All 17 point defects in crystals that contain selenium in the table were run with r2SCAN in VASP 6.6.1, and the columns give maximum gap near the Fermi level and change in volume per atom.

| crystal | crystal structure | defect | max. gap near the Fermi level (eV) | change in volume (%) |
|---|---|---|---|---|
| Sn4Se5S3 | Cm | N-doped, cell of 24 atoms | 0.455 | −2.9 |
| Ag3SeNO3 | R3c | P-doped, cell of 32 atoms | 0.864 | −2.5 |
| Cd2TeSe | R3m | S-doped, cell of 28 atoms | 0.612 | −0.9 |
| Zn4Se3S | Cm | 16.7% As | 1.629 | −0.3 |
| Ge2Sn2Te3Se | Cm | 8.33% Br | 0.494 | 0.2 |
| Mg2CdSe2S | Cmc2_1 | 8.33% As | 1.581 | 0.3 |
| Zn6SeS5 | P3m1 | 6.67% As | 2.104 | 0.7 |
| Ge4Te3Se | Pm | Br-doped, cell of 32 atoms | 0.450 | 0.8 |
| Mg2SeS | R3m | Cd-doped, cell of 28 atoms | 3.199 | 0.8 |
| ZnCdSe2 | P3m1 | Te-doped, cell of 32 atoms | 0.966 | 1.4 |
| Cd2SeS | R3m | Br-doped, +0.5% biaxial strain in the (0001) plane, cell of 28 atoms | 1.027 | 1.9 |
| MgZn2Se3 | P3m1 | Al-doped, cell of 24 atoms | 1.992 | 2.0 |
| Cd3TeSeS | P3m1 | Cl-doped, cell of 36 atoms | 0.302 | 2.0 |
| Cu2ZnSnSe4 | I-42m | Al-doped, cell of 32 atoms | 0.458 | 2.4 |
| Cd6Se5S | Cm | 20% Cl | 0.951 | 2.6 |
| BeSe | zinc blende | 12.5% I | 1.859 | 4.8 |
| Zn3SeS2 | R3m | 25% Cl | 0.661 | 5.7 |

Maximum gap near the Fermi level and change in volume per atom show no clear relation here. Of all entries, Zn3SeS2 with 25% Cl shows the largest change in volume per atom, 5.7 %, and N-doped Sn4Se5S3 the smallest, −2.9 %.